## Net spin moment per atom and density of states near the Fermi level of films with (110) faces

Listed below are the net spin moment per atom and density of states near the Fermi level of 8 films with (110) faces, as calculated with r2SCAN in VASP. For the crystal structures, a prior relaxation with PBEsol was used.

```
crystal	crystal structure	film	net moment per atom (μB)	DOS within 0.2 eV of the Fermi level (states/eV per atom)
CoNiCu2(110)	Pmmm	4.1 Å	0.6	0.689
Fe2Ni(110)	Cmme	4.6 Å	2.2	0.828
MnNi2Sn(110)	Heusler	4.2 Å	1.3	0.608
NiCu(110)	C2/m	4.7 Å	0.3	0.809
FeNi2Pt(110)	Pmmm	8.4 Å	1.2	0.852
MnNi2Sb(110)	Heusler	4.2 Å	1.3	0.611
MnPd(110)	CsCl type	17.4 Å	2.3	0.433
MnAu4(110)	I4/m	4.6 Å	0.9	0.311
```

Of all entries, FeNi2Pt(110) has the highest density of states near the Fermi level (0.852 states/eV per atom) and MnAu4(110) the lowest (0.311 states/eV per atom). Between density of states near the Fermi level and net spin moment per atom there is no evident trend across the listed crystals. A mean density of states near the Fermi level of 0.491 states/eV per atom is found for the 4 crystals that contain manganese, and one of 0.794 states/eV per atom for all others.